This table contains work function and net spin moment per atom of 10 films with (110) faces, computed at the PW91 level with SIESTA 5.4.2. The geometries used here were obtained from an earlier relaxation with PBEsol.

\begin{tabular}{lrrrr}
\hline
crystal & crystal structure & film & work function (eV) & net moment per atom (μB) \\
\hline
MnFeNiPd(110) & P4mm & 3.8 Å & 4.35 & 2.047 \\
FeCoNi2(110) & Pmmm & 4.0 Å & 4.87 & 1.496 \\
FeNi(110) & P4/mmm & 10.5 Å & 4.42 & 1.698 \\
InFeCo2(110) & Heusler & 8.3 Å & 4.36 & 1.340 \\
Fe3Co(110) & P4/mmm & 5.9 Å & 4.60 & 2.442 \\
TiTaO4(110) & I4\_1md & 4.7 Å & 4.28 & 0.166 \\
TiGaCo2(110) & – & 8 Å, Ga at the surface & 4.63 & 0.134 \\
MnRh(110) & CsCl type & 12.7 Å & 4.21 & 2.083 \\
Mn2CoNi(110) & P4/mmm & 6.1 Å & 4.42 & 2.103 \\
Fe2CoRh(110) & P4/mmm & 8.2 Å & 4.57 & 2.165 \\
\hline
\end{tabular}

No consistent tendency links the work function to the net spin moment per atom among the listed crystals. The work function ranges from 4.21 eV for MnRh(110) to 4.87 eV for FeCoNi2(110). Among the listed crystals, 6 contain cobalt. Their mean work function is 4.58 eV, compared with 4.31 eV for the rest.